**Calculated band gap, mean nearest-neighbour distance and ionisation energy of films with (001) faces**

We calculated the band gap, mean nearest-neighbour distance and ionisation energy of 10 films with (001) faces with PBEsol in VASP. The table collects the results.

```
crystal        crystal structure                     film  band gap (eV)  mean nearest-neighbour distance (Å)  ionisation energy (eV)
MgF2(001)                 rutile                    7.6 Å           6.00                                 1.92                    7.75
HfTiO4(001)                 C2/m                   12.9 Å           3.16                                 1.89                    6.76
Ta3N5(001)                     –  10 Å, Ta at the surface           1.15                                 1.95                    4.76
LuNbO4(001)                 P2/c                    5.2 Å           3.98                                 1.91                    7.34
WPbO4(001)                I4_1/a                   11.9 Å           2.92                                 1.92                    7.08
HfSO(001)                  P2_13                   11.3 Å           2.08                                 2.16                    5.06
Al3In2N5(001)                  –  10 Å, In at the surface           0.37                                 2.03                    2.02
ZnP2(001)                      –   14 Å, P at the surface           1.46                                 2.22                    5.06
PbSe(001)              rock salt                   12.2 Å           0.84                                 2.87                    4.46
TeO2(001)               P4_12_12                    7.4 Å           3.32                                 1.90                    6.23
```

Among these crystals, MgF2(001) has the largest band gap, at 6.00 eV, and Al3In2N5(001) the smallest band gap, at 0.37 eV. Where the band gap is larger, the ionisation energy is mostly higher as well. Compared with WPbO4(001), TeO2(001) has the larger band gap (3.32 eV against 2.92 eV), yet its ionisation energy is lower, at 6.23 eV against 7.08 eV.